**Electron affinity and minimum direct gap for a set of films with (001) faces**

Values of electron affinity and minimum direct gap were computed with rev-vdW-DF2 in CP2K 2026.2 for 12 films with (001) faces. They are listed below.

```
crystal         crystal structure                     film  electron affinity (eV)  minimum direct gap (eV)
Rb2CaH3Cl(001)                  –  15 Å, Cl at the surface                   1.802                    3.920
Rb2CaH3Br(001)                  –  15 Å, Br at the surface                   2.700                    3.906
Rb2CaH4(001)                    –   15 Å, H at the surface                   0.846                    3.246
Rb2CaH3F(001)                   –   15 Å, F at the surface                   0.986                    3.155
SiGe4(001)                   C2/m          8.5 Å, H-capped                   3.225                    1.474
CdPbS2(001)                     –  12 Å, Cd at the surface                   4.766                    1.348
PbS(001)                        –  12 Å, Pb at the surface                   3.058                    1.276
PbSnS2(001)                     –  12 Å, Sn at the surface                   3.558                    1.154
Sn2SeS(001)                     –   12 Å, S at the surface                   3.542                    0.793
SnSe(001)                       –  12 Å, Se at the surface                   3.688                    0.587
Sr2PdO3(001)                 Immm                   12.7 Å                   2.830                    0.426
ScN(001)                rock salt                    6.8 Å                   3.599                    0.160
```

Of all crystals in the table, CdPbS2(001) has the largest electron affinity, at 4.766 eV. Rb2CaH4(001) has the smallest, at 0.846 eV. Crystals with a larger minimum direct gap mostly have a smaller electron affinity. This does not hold for CdPbS2(001) and Sr2PdO3(001): CdPbS2(001) has the larger minimum direct gap of the two, 1.348 eV compared with 0.426 eV, while its electron affinity of 4.766 eV is larger than the 2.830 eV of Sr2PdO3(001).